Calculated formation energies of crystals of space group P6_3/mmc

Listed are 10 crystals of space group P6_3/mmc together with their formation energies. The numbers come from calculations with PBE, run in Quantum ESPRESSO. Keep in mind that the mean atomic mass is simply worked out from the formula and is not an output of the calculations.

| crystal | formation energy (eV/atom) | mean atomic mass (u) |
|---|---|---|
| Sc2Zn2O5 | −2.5105 | 33.41 |
| Pd2Pb | −0.1167 | 140.01 |
| TiNi3 | −0.4810 | 55.99 |
| InNiO3 | −1.1199 | 44.30 |
| Ta2V3Si | −0.3416 | 90.47 |
| K3Mo2Cl9 | −1.4147 | 44.87 |
| ScBiO3 | −2.2814 | 60.39 |
| KLiO | −1.3469 | 20.68 |
| InNi2 | −0.0139 | 77.40 |
| NaSb | 0.3009 | 72.38 |

Looking down the table, you will see that a higher formation energy mostly comes with a higher mean atomic mass, although not in every case. The trend does not hold for ScBiO3 compared with InNiO3. Although ScBiO3 has the higher mean atomic mass, 60.39 u against 44.30 u, its formation energy of −2.2814 eV/atom is lower than the −1.1199 eV/atom of InNiO3. Among these crystals, 4 contain oxygen. Their mean formation energy is −1.8147 eV/atom, while the rest have a mean formation energy of −0.3445 eV/atom.